The minimum direct gaps in this table rest on calculations with GLLB-SC in GPAW and cover 9 crystals of space group C2/m. A separate method, PBE+D3(BJ), supplies the relaxed crystal structures used here. The formula of each crystal fixes its mean atomic mass, so this column is not a calculated result.

| crystal | minimum direct gap (eV) | mean atomic mass (u) |
|---|---|---|
| Hf3Se2S4 | 1.665 | 91 |
| ZrHfO4 | 7.552 | 56 |
| SnSeS | 1.704 | 77 |
| BiSbTe3 | 0.343 | 143 |
| BiSbSe3 | 0.609 | 114 |
| InS | 2.222 | 73 |
| ZrHfSe2S2 | 0.925 | 82 |
| MoTeSe | 1.270 | 101 |
| BiSbS3 | 1.313 | 85 |

A larger minimum direct gap generally goes along with a lower mean atomic mass in this table, although the trend is not strict. Compared with ZrHfSe2S2, Hf3Se2S4 has a larger minimum direct gap (1.665 eV against 0.925 eV) and still a mean atomic mass that is higher (91 u against 82 u). The mean minimum direct gap is 3.381 eV for the 3 crystals that contain hafnium and 1.244 eV for all other entries.